### Minimum direct gaps for a set of crystals that contain silicon

For 16 crystals that contain silicon, we collect here the minimum direct gaps as obtained from r2SCAN+rVV10 calculations carried out in VASP 6.6.1. The crystal structures entering these calculations had been relaxed with PBEsol in a prior step. The column for mean atomic mass is derived from the chemical formula rather than from the calculations.

```
crystal              mean atomic mass (u)  minimum direct gap (eV)
SiC (wurtzite)                      20.05                     4.45
TiSi4C5 (R3m)                       22.03                     1.67
TiSi3C4 (R3m)                       22.52                     1.79
Si3Ge3N8 (C2)                       29.59                     3.65
SiO2 (P3_221)                       20.03                     6.65
SiGe3 (P-6m2)                       61.49                     0.57
Sr2Ca2SiGe (Pmn2_1)                 59.35                     0.67
Si5GeC6 (P3m1)                      23.76                     3.48
TiSiC2 (P3m1)                       24.99                     1.37
Si2CO6 (C222)                       18.24                     6.62
Hf3Si3N8 (R3)                       52.27                     3.21
HfSi3O8 (Immm)                      32.56                     4.25
SiGe4Sn (C2)                        72.89                     0.73
Os2Si3 (P-4c2)                      92.94                     0.92
Si3GeO8 (C2)                        23.74                     5.43
Si6GeC5 (R3)                        25.10                     1.98
```

At one end of the range stands SiO2, with a minimum direct gap of 6.65 eV, and at the other SiGe3, with 0.57 eV. A larger minimum direct gap generally goes along with a lower mean atomic mass in this set. Not every pair follows this pattern. Although HfSi3O8 has a larger minimum direct gap than TiSi4C5, 4.25 eV versus 1.67 eV, its mean atomic mass of 32.56 u is higher than that of TiSi4C5, which is 22.03 u. If we separate the 4 crystals that contain oxygen from the rest, their mean minimum direct gap is 5.74 eV, against 2.04 eV for the others.